# Calculated densities of states near the Fermi level for crystals that contain zirconium

Using Quantum ESPRESSO and the PBEsol method, we computed the densities of states near the Fermi level for 14 crystals that contain zirconium, and the table gathers them in one place. Unlike the other columns, the mean atomic mass requires no calculation of the crystal. The formula alone fixes it.

```
crystal      structure  mean atomic mass (u)  DOS within 0.2 eV of the Fermi level (states/eV per atom)
Zr2AlInN4         Cmmm                 47.53                                                       0.26
Zr2Hf2Si3Ge         Pm                 87.04                                                       0.26
SrZrBi2           R-3m                149.20                                                       0.27
ZrTa2C3           Immm                 81.53                                                       0.29
ZrHf4CN4           R3m                 87.32                                                       0.29
Zr2HfNb2N5        I4mm                 61.68                                                       0.34
Zr2Hf3NO4          R3m                 79.59                                                       0.42
ZrCuSn2         P4/nmm                 98.05                                                       0.49
Zr3NiSi4            Pm                 55.59                                                       0.50
ZrZnNi4          F-43m                 65.23                                                       0.62
ZrTiVC2            R3m                 42.81                                                       0.62
ZrSb2O            Cmmm                 87.69                                                       0.68
Zr2VW3            Cmmm                130.82                                                       1.04
YZrHCl             R3m                 54.15                                                       1.10
```

Knowing the mean atomic mass of a crystal here tells us little about its density of states near the Fermi level. ZrHf4CN4 and ZrSb2O are a near match in mean atomic mass (87.32 u and 87.69 u) but not in density of states near the Fermi level, which is 0.29 states/eV per atom for ZrHf4CN4 and 0.68 states/eV per atom for ZrSb2O.